Calculated density, lattice parameter a, lattice parameter b and band gap for crystals of space group Cm that contain arsenic

The table below lists the density, lattice parameter a, lattice parameter b and band gap of 11 crystals of space group Cm that contain arsenic, all calculated with PBE+D3 in SIESTA.

| crystal | density (g/cm³) | a (Å) | b (Å) | band gap (eV) |
|---|---|---|---|---|
| Al4SbAsP2 | 3.2 | 13.457 | 4.0548 | 0.814 |
| Ga4SbAsP2 | 4.7 | 13.476 | 4.0641 | 0.000 |
| Al5SbAs4 | 3.8 | 13.640 | 4.1157 | 1.191 |
| Ga5SbAs4 | 5.1 | 13.689 | 4.1322 | 0.000 |
| Al2GaIn2As5 | 4.7 | 13.844 | 4.1716 | 0.520 |
| Al2GaInSbAs5 | 4.7 | 14.414 | 4.1535 | 0.354 |
| In4SbAsP2 | 5.1 | 14.484 | 4.3647 | 0.000 |
| AlGa5As6 | 4.8 | 15.069 | 4.0553 | 0.453 |
| AlGaInAs3 | 4.8 | 15.444 | 4.1419 | 0.276 |
| GaIn2As3 | 5.3 | 15.807 | 4.2415 | 0.000 |
| Ga5InSb3As3 | 5.3 | 15.900 | 4.2702 | 0.000 |

No crystal in the table exceeds Ga5InSb3As3 in lattice parameter a, which reaches 15.900 Å there, and none falls below Al4SbAsP2, at 13.457 Å. As a rule, though not a strict one, the crystals with a higher density are also those with a larger lattice parameter a. One exception is Ga5SbAs4 compared with Al2GaInSbAs5. Although the density of Ga5SbAs4 is higher, at 5.1 g/cm³ against 4.7 g/cm³, its lattice parameter a of 13.689 Å is smaller than the 14.414 Å of Al2GaInSbAs5. In4SbAsP2 and AlGaInAs3 also fail to follow the pattern. The values 5.1 g/cm³ and 4.8 g/cm³ give In4SbAsP2 the higher density, but In4SbAsP2 reaches a lattice parameter a of 14.484 Å, which is smaller than the 15.444 Å of AlGaInAs3. The mean lattice parameter a is 14.982 Å for the 6 crystals that contain indium and 13.866 Å for all the others. With one element exchanged for its heavier group partner each time, the lattice parameter a goes up throughout: Al4SbAsP2 13.457 Å, Ga4SbAsP2 13.476 Å, In4SbAsP2 14.484 Å.